The table lists the defect formation energy and gap between filled and empty levels of 14 point defects in crystals that contain tungsten, calculated with rev-vdW-DF2 in CP2K.

```
crystal     crystal structure                                                                         defect  defect formation energy (eV)  gap between filled and empty levels (eV)
W3MoTe4Se4                 Pm                Mo-on-W antisite (next to 2 Se, 4 Te and 2 W), cell of 24 atoms                         −0.47                                     0.000
W2Mo2SeS7                  Pm                      W-on-Mo antisite (next to 5 S and 1 Se), cell of 24 atoms                          0.14                                     0.875
WTeSe                   P-6m2  Te-on-Se antisite, −0.5% biaxial strain in the (0001) plane, cell of 24 atoms                          0.90                                     0.725
WMoTe4                  P-6m2                                                    W vacancy, cell of 23 atoms                          1.96                                     0.000
W2Mo2Te7S                  Pm                                     Te vacancy (site 6 of 7), cell of 23 atoms                          2.39                                     0.000
WMoTe2Se2                P3m1                                    Se vacancy (next to 3 Mo), cell of 23 atoms                          3.28                                     0.032
WMo3Te6Se2               Pmm2                                                   Se vacancy, cell of 23 atoms                          3.29                                     0.000
W2TeSe3                  P3m1                                     Se vacancy (site 1 of 3), cell of 23 atoms                          3.34                                     0.307
WS2                  P6_3/mmc                                                    S vacancy, cell of 23 atoms                          3.55                                     0.438
W3MoS8                   Pmm2                                      S vacancy (site 1 of 4), cell of 23 atoms                          3.61                                     0.453
W3Se2S4                  P3m1                                      S vacancy (site 1 of 4), cell of 35 atoms                          3.63                                     0.372
W3MoSe6S2                  Cm                                              Mo interstitial, cell of 25 atoms                          3.94                                     0.000
WMoSe3S                  P3m1                                                   Mo vacancy, cell of 23 atoms                          4.84                                     0.000
WMoSe4                  P-6m2                               W-on-Se antisite (next to 3 W), cell of 24 atoms                          5.74                                     0.000
```

Among these crystals, the defect formation energy is highest for the W-on-Se antisite in WMoSe4 (5.74 eV) and lowest for the Mo-on-W antisite in W3MoTe4Se4 (−0.47 eV). Ranked by defect formation energy, the crystals show no orderly sequence in gap between filled and empty levels. Of the crystals listed, 7 contain tellurium. Their defect formation energy averages 2.10 eV, that of the others 3.64 eV.

The defects carry no charge, and their energies assume exchange of atoms with the pure elements.